Point defects in crystals that contain oxygen and their distance to the site's neighbours, change in volume per atom and maximum gap near the Fermi level

For 18 point defects in crystals that contain oxygen, the distance to the site's neighbours, change in volume per atom and maximum gap near the Fermi level given below were obtained from PBE calculations carried out in Quantum ESPRESSO.

```
crystal,crystal structure,defect,mean distance to neighbours (Å),change in volume (%),max. gap near the Fermi level (eV)
SrGePbO4,P2_12_12_1,"N-doped, cell of 28 atoms",1.862,0.27,2.15
MgZnO2,P3m1,8.33% F,2.209,2.85,1.29
SrZrO3,cubic perovskite,"In-doped, cell of 40 atoms",2.131,0.57,3.43
SiGeO4,Cc,25% Al,1.752,4.06,3.84
NbBiO4,P2/c,"Mo-doped, cell of 24 atoms",2.007,-0.53,1.38
Li6MoGeO8,P2,12.5% F,2.138,1.00,1.43
Na2CuAgO4,P-1,"N-doped, cell of 24 atoms",1.918,0.73,0.69
MgSiO3,Imm2,"B-doped, cell of 30 atoms",1.834,-0.93,4.24
TaNbO5,Pmm2,"Hf-doped, cell of 28 atoms",2.064,1.23,1.79
CdAl2O4,spinel,"Cu-doped, cell of 28 atoms",2.013,-2.49,2.01
ZrHfO4,Cmmm,25% Ga,2.051,-1.74,3.43
Li2HfMoO6,R3,"W-doped, cell of 40 atoms",1.942,0.08,2.54
HfO2,Pca2_1,12.5% Zr,2.176,0.21,4.24
SnPb2O4,P4_2/mbc,"Ta-doped, cell of 28 atoms",2.027,0.43,1.93
Tl3AsO4,P6_3,"Sn-doped, cell of 32 atoms",1.984,2.19,2.47
SrTiO3,P4/mmm,"La-doped, +1% biaxial strain in the (001) plane, cell of 30 atoms",2.759,-0.14,2.04
LaTaO4,P2_1/c,"Mo-doped, cell of 24 atoms",1.992,-0.40,2.18
ZrHfSi2O8,I-4m2,"Ge-doped, cell of 36 atoms",1.746,1.35,4.65
```

A comparison of the maximum gap near the Fermi level and change in volume per atom columns reveals no consistent trend. Averaged over the 3 crystals that contain germanium, the change in volume per atom is 1.78 %. For the remaining crystals the mean is 0.23 %. No crystal in the table exceeds the change in volume per atom of SiGeO4 with 25% Al (4.06 %), and none falls below that of Cu-doped CdAl2O4 (-2.49 %).